The table below lists the maximum shift of a host atom and defect formation energy of 10 silicon vacancies, calculated with PBEsol in VASP.

```
crystal,crystal structure,defect,max. shift of a host atom (Å),defect formation energy (eV)
TiCoNiSi6,P3m1,"Si vacancy (next to 1 Co, 3 Ni and 6 Si), cell of 35 atoms",0.073,2.06
Si3N4,P31c,"Si vacancy (site 1 of 2), cell of 27 atoms",1.072,9.95
Si11Sn,P-4m2,"Si vacancy (site 5 of 6), cell of 23 atoms",1.115,3.10
BaLaAl2Si2,P6/mmm,"Si vacancy, cell of 35 atoms",0.135,0.52
Ca3SiO,Imma,"Si vacancy, cell of 29 atoms",0.261,3.31
Si7Ge,R3m,"Si vacancy (site 3 of 7), cell of 31 atoms",0.307,2.46
Si14GeSn,Cm,"Si vacancy (site 5 of 10), cell of 31 atoms",1.129,1.90
Si15C,Amm2,"Si vacancy (site 7 of 11), cell of 31 atoms",0.624,3.02
LiSi2N3,Cmc2_1,"Si vacancy, cell of 35 atoms",0.250,11.66
Mg2SiGeN4,I-4,"Si vacancy, cell of 39 atoms",0.363,11.93
```

The maximum shift of a host atom ranges from 0.073 Å for the Si vacancy in TiCoNiSi6 up to 1.129 Å for the Si vacancy in Si14GeSn. Sorting by defect formation energy does not sort the crystals by maximum shift of a host atom in any clear way, so the two seem unrelated in this table. The defect energies are for neutral defects, with atoms exchanged with the pure elements.